## Elemental crystals: elastic constant C12, elastic constant C44 and Young's modulus

The table below gives calculated elastic constant C12, elastic constant C44 and Young's modulus for 14 elemental crystals, obtained with optB86b-vdW as implemented in VASP 6.6.1.

| crystal | structure | C12 (GPa) | C44 (GPa) | Young's modulus (GPa) |
|---|---|---|---|---|
| Ti | fcc | 101 | 58.1 | 99 |
| Na | bcc | 7 | 6.1 | 7 |
| Ru | hcp | 194 | 197.6 | 516 |
| Si | I4/mmm | 58 | 49.6 | 116 |
| Ge | P6_3/mmc | 35 | 33.0 | 100 |
| C | diamond | 131 | 557.2 | 1108 |
| Si | diamond | 60 | 74.5 | 152 |
| W | bcc | 211 | 141.9 | 392 |
| Cu | fcc | 132 | 83.2 | 143 |
| Sn | diamond | 30 | 26.2 | 52 |
| Os | hcp | 240 | 258.2 | 658 |
| Sn | P6_3/mmc | 28 | 17.0 | 54 |
| Ru | fcc | 244 | 250.2 | 476 |
| Ta | bcc | 168 | 78.7 | 186 |

On the whole, elastic constant C44 and Young's modulus rise together: where the elastic constant C44 is higher, the Young's modulus tends to be higher as well. One counter-example is Ti, whose elastic constant C44 of 58.1 GPa is higher than the 49.6 GPa of Si (I4/mmm). Even so, its Young's modulus is lower, at 99 GPa compared with 116 GPa.